## The ionisation energy and minimum direct gap of films that contain barium

The values in the table come from r2SCAN calculations in VASP 6.6.1 and give the ionisation energy and minimum direct gap of 13 films that contain barium. For the structures, we rely on a prior relaxation with PBE.

```
crystal          crystal structure    film  ionisation energy (eV)  minimum direct gap (eV)
BaRu2As2(101)               I4/mmm   4.0 Å                     4.3                    0.215
Ba2AgSb(110)               Heusler  14.8 Å                     3.0                    0.619
BaZnPF(100)                 P4/nmm   4.2 Å                     4.2                    1.532
BaTe(110)                rock salt  22.6 Å                     4.1                    1.626
BaMg2P2(11-20)               P-3m1  13.2 Å                     4.2                    1.889
BaS(110)                 rock salt  11.4 Å                     3.9                    1.988
BaSeS(010)                      Cc   4.9 Å                     5.5                    2.050
Ba2CaMoO6(110)               Fm-3m   9.0 Å                     5.4                    2.209
Ba2YTaO6(110)                Fm-3m  12.0 Å                     5.4                    2.883
BaSe(110)                rock salt   4.7 Å                     4.4                    3.006
BaMgC2O6(11-20)               R-3m   5.1 Å                     6.7                    4.623
BaCl2(110)                fluorite  12.9 Å                     6.4                    5.470
BaSnF6(11-20)                  R-3  11.4 Å                     9.7                    5.788
```

BaSnF6(11-20) has the highest ionisation energy in the table, 9.7 eV, and Ba2AgSb(110) has the lowest, 3.0 eV. The minimum direct gap and the ionisation energy largely go together: a larger minimum direct gap usually comes with a higher ionisation energy. An exception is BaS(110): its minimum direct gap of 1.988 eV is larger than that of BaRu2As2(101) (0.215 eV), while its ionisation energy of 3.9 eV is lower than that of BaRu2As2(101) (4.3 eV).